The table below lists the work function, mean nearest-neighbour distance and density of states near the Fermi level of 10 films with (110) faces that contain silver, all calculated with PBEsol in VASP 6.6.1.

| crystal | crystal structure | film | work function (eV) | mean nearest-neighbour distance (Å) | DOS within 0.2 eV of the Fermi level (states/eV per atom) |
|---|---|---|---|---|---|
| Al2CoAg(110) | P4/mmm | 8.1 Å | 4.78 | 2.490 | 0.50 |
| Al2NiAgRu(110) | I4mm | 4.2 Å | 4.73 | 2.446 | 0.84 |
| AgRu3(110) | P4/mmm | 5.7 Å | 4.83 | 2.594 | 1.43 |
| YAg(110) | CsCl type | 15.2 Å | 3.39 | 3.008 | 0.82 |
| MgScAg2(110) | – | 10 Å, Mg at the surface | 3.86 | 2.854 | 0.60 |
| Zn2AgAu(110) | Heusler | 8.8 Å | 4.83 | 2.661 | 0.30 |
| LaMgAg2(110) | – | 10 Å, La at the surface | 2.77 | 2.901 | 0.79 |
| Al3Ag2(110) | – | 7 Å, Ag at the surface | 4.49 | 2.690 | 0.35 |
| LaScAg2(110) | – | 10 Å, La at the surface | 2.61 | 2.911 | 1.16 |
| ScAg(110) | – | 10 Å, Sc at the surface | 3.65 | 2.829 | 1.08 |

The mean nearest-neighbour distance ranges from 2.446 Å for Al2NiAgRu(110) to 3.008 Å for YAg(110). Compare the work function with the mean nearest-neighbour distance: where the first is larger, the second is usually smaller. A counterexample is found in Zn2AgAu(110) and Al2NiAgRu(110): 4.83 eV against 4.73 eV in work function, so Zn2AgAu(110) has the larger work function, but 2.661 Å against 2.446 Å in mean nearest-neighbour distance, so its mean nearest-neighbour distance is larger.